The table lists the maximum zone-centre phonon frequency without LO shift and minimum optical phonon frequency of 7 crystals that contain silicon, calculated with MACE-MPA-0 in MACE 0.3.16.

```
crystal              max. phonon at Γ, no LO shift (cm⁻¹)  min. optical phonon at Γ (cm⁻¹)
NdCoAuSi3 (P-6m2)                                  385.98                           -83.37
ZrCo6Si3Ge3 (P-6m2)                                418.97                            21.45
Co2Ni2PtSi10 (R3m)                                 360.73                            35.21
TaSi5SnC5 (Cm)                                     744.44                            35.62
Ni7Si2Ge2 (P3m1)                                   358.87                            52.14
NbMoSiC (Pmm2)                                     360.17                            95.96
RuMoSi2Ge2 (Amm2)                                  308.66                           115.28
```

At 744.44 cm⁻¹, the maximum zone-centre phonon frequency without LO shift of TaSi5SnC5 is the highest in the table. That of RuMoSi2Ge2, at 308.66 cm⁻¹, is the lowest. Where the minimum optical phonon frequency is higher, the maximum zone-centre phonon frequency without LO shift is usually lower.

TaSi5SnC5 has a higher minimum optical phonon frequency than NdCoAuSi3 (35.62 cm⁻¹ against -83.37 cm⁻¹). Its maximum zone-centre phonon frequency without LO shift, at 744.44 cm⁻¹, is nevertheless higher than the 385.98 cm⁻¹ of NdCoAuSi3. For Co2Ni2PtSi10 and TaSi5SnC5, the minimum optical phonon frequency is close, at 35.21 cm⁻¹ and 35.62 cm⁻¹. The maximum zone-centre phonon frequency without LO shift, at 360.73 cm⁻¹ and 744.44 cm⁻¹, is not. In the table of phonon frequencies, a negative value denotes an imaginary frequency. Such a mode shows that the structure is not stable in this form.